Band gaps calculated for crystals that contain oxygen

For 13 crystals that contain oxygen, the band gaps were obtained from MS0 calculations in VASP and are collected in the following table. The structures used here were obtained from a preceding relaxation with r2SCAN. No calculation is involved in the mean atomic mass, which is fixed by the formula of each compound.

| crystal | structure | mean atomic mass (u) | band gap (eV) |
|---|---|---|---|
| BaSrCa2Sb2O | I4mm | 81 | 1.0 |
| CaPt4O8 | R-3m | 73 | 0.0 |
| CdO | rock salt | 64 | 0.0 |
| La2CuO4 | I4/mmm | 58 | 0.0 |
| NiWO4 | P2/c | 51 | 1.7 |
| CaPd4O8 | R-3m | 46 | 0.0 |
| CrIn2TeO8 | Cmmm | 45 | 0.8 |
| Sr2AlO4 | I4/mmm | 38 | 0.0 |
| CaNi4O8 | R-3m | 31 | 0.2 |
| MgZnO2 | Pmc2_1 | 30 | 2.5 |
| CaO | rock salt | 28 | 4.4 |
| NaAlO2 | P4_12_12 | 20 | 4.4 |
| LiAlO2 | P4_12_12 | 16 | 5.5 |

- On the whole, crystals with a higher mean atomic mass are found to have a smaller band gap.
- A deviation is observed for BaSrCa2Sb2O compared with CaPd4O8. Its mean atomic mass is higher (81 u against 46 u), but its band gap (1.0 eV) is larger than that of CaPd4O8 (0.0 eV).
- The 3 crystals that contain aluminium have a mean band gap of 3.3 eV, compared with 1.1 eV for the others.